The table below lists change in volume per atom and distance to the site's neighbours for 18 point defects in crystals that contain carbon, all calculated with PET-OMat-S in UPET.

```
crystal,crystal structure,defect,change in volume (%),mean distance to neighbours (Å)
Nb2AlC,R-3m,"B-doped, cell of 28 atoms",0.542,2.223
TaC,rock salt,"Ir-doped, cell of 32 atoms",-0.266,2.225
SiCO4,C222_1,"B-doped, cell of 24 atoms",3.520,1.463
Si4SnC5,P3m1,"In-doped, cell of 40 atoms",-0.041,2.142
CaCO3,R-3c,25% Cu,-5.499,2.208
ZrHf7C8,C2/m,6.25% N,-0.391,2.332
TiTaC2,Pmmn,"Hf-doped, cell of 32 atoms",1.316,2.248
ZrSiC2,P3m1,"N-doped, cell of 48 atoms",-0.411,2.017
Si5Ge3SnC3,Cm,"P-doped, cell of 24 atoms",-1.248,2.304
Si3Sn2C5,P3m1,"P-doped, cell of 30 atoms",3.457,2.255
TiTaSi2C4,P3m1,12.5% Al,1.134,2.033
Ti2Ta2NbC5,C2/m,6.67% B,0.508,2.240
GeSn6C5,P3m1,"P-doped, cell of 36 atoms",-1.761,1.781
Si3C,P-4m2,3.33% Sb,1.759,2.485
Hf2CN,Pm,16.7% V,-3.616,2.256
Si7Ge4C3,R3m,8.33% P,-0.942,2.266
SiC,Imm2,"12.5% N, +2.25% biaxial strain in the (110) plane",-0.916,1.951
Si5C,I-4m2,"As-doped, cell of 30 atoms",4.194,2.510
```

We could not find any clear link between change in volume per atom and distance to the site's neighbours in these results.